Below are 14 crystals that contain platinum, each with its density of states near the Fermi level, formation energy and volume per atom as calculated with PBEsol in VASP 6.6.1.

| crystal | DOS within 0.2 eV of the Fermi level (states/eV per atom) | formation energy (eV/atom) | volume per atom (Å³) |
|---|---|---|---|
| Al4NiCuPt2 (Cmmm) | 0.3 | -0.71 | 13.336 |
| NiPtMo6 (P4/mmm) | 0.8 | -0.01 | 14.590 |
| Al7Pt (Pmmm) | 0.3 | -0.24 | 15.505 |
| Pt4Mo (I4/m) | 0.9 | -0.29 | 14.932 |
| LiPt4Bi2P (P4/mmm) | 0.5 | -0.19 | 23.724 |
| Co4PdPt2Rh (P2/m) | 1.1 | 0.03 | 12.778 |
| MnFe2Co5Pt2 (P4mm) | 1.0 | 0.00 | 11.743 |
| PtIr4 (I4/m) | 1.0 | 0.05 | 14.259 |
| VPdPtSi (Pmc2_1) | 0.9 | -0.40 | 14.003 |
| Pt6SiGe2 (P-6) | 0.2 | -0.47 | 14.960 |
| NiPd2PtGe2 (P-6m2) | 0.5 | -0.38 | 14.110 |
| V6FePt (Pm-3) | 0.7 | -0.34 | 12.796 |
| PdPtTe2 (P2_1/m) | 0.5 | -0.32 | 22.236 |
| Al4CoCu2Pt (Cmmm) | 0.4 | -0.51 | 12.857 |

The density of states near the Fermi level ranges from 0.2 states/eV per atom for Pt6SiGe2 up to 1.1 states/eV per atom for Co4PdPt2Rh. Crystals with a higher formation energy mostly have a higher density of states near the Fermi level too.

Al7Pt and VPdPtSi go against this. Al7Pt has the higher formation energy, -0.24 eV/atom to -0.40 eV/atom, while its density of states near the Fermi level of 0.3 states/eV per atom is lower than the 0.9 states/eV per atom of VPdPtSi. Of the crystals here, 3 contain aluminium. The density of states near the Fermi level averages 0.3 states/eV per atom among them and 0.7 states/eV per atom among the rest.